Below are 10 crystals of three elements with their volume per atom and density. The values come from calculations with PET-OMAD-S, run in UPET 0.3.1. Unlike the other values, the mean atomic mass follows directly from the formula.

```
crystal   structure  mean atomic mass (u)  volume per atom (Å³)  density (g/cm³)
AlGa3Sb4       Amm2                    90                  28.7             5.24
LiGa2Pd     Heusler                    63                  14.1             7.47
LiB2C4         Amm2                    11                   9.5             1.92
Zn2BeCu3      P-3m1                    55                  11.5             7.96
MoSnO5         Amm2                    42                  13.9             5.02
Ag2AuSn3       Fmm2                   128                  21.2            10.05
La2WS6          R-3                    73                  22.6             5.35
Y2PN           R-3m                    56                  17.8             5.19
Hf3WO8         Pmmm                    71                  10.4            11.29
Ti2SiGe        Immm                    49                  14.8             5.51
```

Of these crystals, AlGa3Sb4 has the largest volume per atom, at 28.7 Å³. LiB2C4 has the smallest volume per atom, at 9.5 Å³. Most pairs of crystals follow one pattern. The one with the larger volume per atom also has the higher mean atomic mass. Compare Ti2SiGe and Hf3WO8. The volume per atom is larger for Ti2SiGe (14.8 Å³) than for Hf3WO8 (10.4 Å³). The mean atomic mass is lower for Ti2SiGe (49 u) than for Hf3WO8 (71 u).